### Results for crystals of space group Cm: band gap, effective hole mass and effective electron mass

This section reports calculated band gap, effective hole mass and effective electron mass for 17 crystals of space group Cm. All values were obtained with PBEsol as implemented in SIESTA 5.4.2. All calculations were performed on structures that had been relaxed beforehand with PBE.

| crystal | band gap (eV) | hole mass (mₑ) | electron mass (mₑ) |
|---|---|---|---|
| Al3GaO6 | 3.39 | 4.2 | 0.346 |
| AlGa3O6 | 2.26 | 3.4 | 0.252 |
| Ta2O5 | 2.89 | 2.2 | 2.276 |
| RbLaZrHfO6 | 3.08 | 1.4 | 0.723 |
| AlInB4N6 | 2.92 | 1.2 | 0.517 |
| ZnSnBi2O6 | 1.65 | 1.2 | 0.526 |
| ZnCdSn2O4 | 0.96 | 0.9 | 0.301 |
| Al3Ga4InN8 | 1.77 | 0.6 | 0.193 |
| SiC11 | 1.98 | 0.5 | 0.619 |
| Al6Ga2P7N | 0.52 | 0.5 | 0.180 |
| Lu4S5O | 1.68 | 0.5 | 0.448 |
| Al3InP4 | 1.58 | 0.4 | 0.392 |
| Al2GaInP4 | 1.21 | 0.3 | 0.228 |
| AlGa2InP4 | 1.18 | 0.3 | 0.218 |
| Al2Ga4As3P3 | 1.01 | 0.2 | 0.094 |
| Al3BAs4 | 0.38 | 0.2 | 0.138 |
| AlIn5As3P3 | 0.30 | 0.1 | 0.027 |

No crystal in the table exceeds the band gap of Al3GaO6, which is 3.39 eV, and none falls below that of AlIn5As3P3, which is 0.30 eV. There is a general tendency for the band gap to be larger in crystals with a larger effective hole mass. The tendency does not hold for ZnCdSn2O4 and Al3InP4: with 0.9 mₑ the effective hole mass of ZnCdSn2O4 is larger than the 0.4 mₑ of Al3InP4, while the band gap of ZnCdSn2O4, 0.96 eV, is smaller than that of Al3InP4, 1.58 eV. Another exception is found for Al6Ga2P7N and Al2GaInP4. Although Al6Ga2P7N has the larger effective hole mass, at 0.5 mₑ against 0.3 mₑ, its band gap of 0.52 eV is smaller than the 1.21 eV obtained for Al2GaInP4. The mean band gap is 0.56 eV for the 3 crystals that contain arsenic and 1.93 eV for all other crystals in the table. Calculations of this kind do not establish whether all of these crystals can be synthesised, and some of them exist only on paper.